Below you will find 8 crystals that contain lanthanum, together with their density and volume per atom. These numbers were calculated using VASP 6.6.1 and PBE. Unlike the other columns, the mean atomic mass is simply worked out from the formula of each crystal.

| crystal | density (g/cm³) | volume per atom (Å³) | mean atomic mass (u) |
|---|---|---|---|
| La4H (Pm-3m) | 4.3 | 42.7 | 111.33 |
| La2Os (cubic Laves) | 10.1 | 25.6 | 156.02 |
| La3LuO2 (P-3m1) | 7.3 | 23.7 | 103.95 |
| La2LuN3 (P4/mmm) | 6.6 | 20.8 | 82.47 |
| LaRhGe3 (I4mm) | 7.5 | 20.2 | 91.94 |
| LaH (I4/mmm) | 6.4 | 18.3 | 69.96 |
| LaNb2N2 (P-3m1) | 7.7 | 15.3 | 70.55 |
| LaO6 (Pm-3m) | 3.8 | 14.7 | 33.56 |

Broadly speaking, where the mean atomic mass is higher, the volume per atom is larger as well. Compared with La4H, La2Os has the higher mean atomic mass (156.02 u against 111.33 u), yet its volume per atom of 25.6 Å³ is smaller than the 42.7 Å³ of La4H.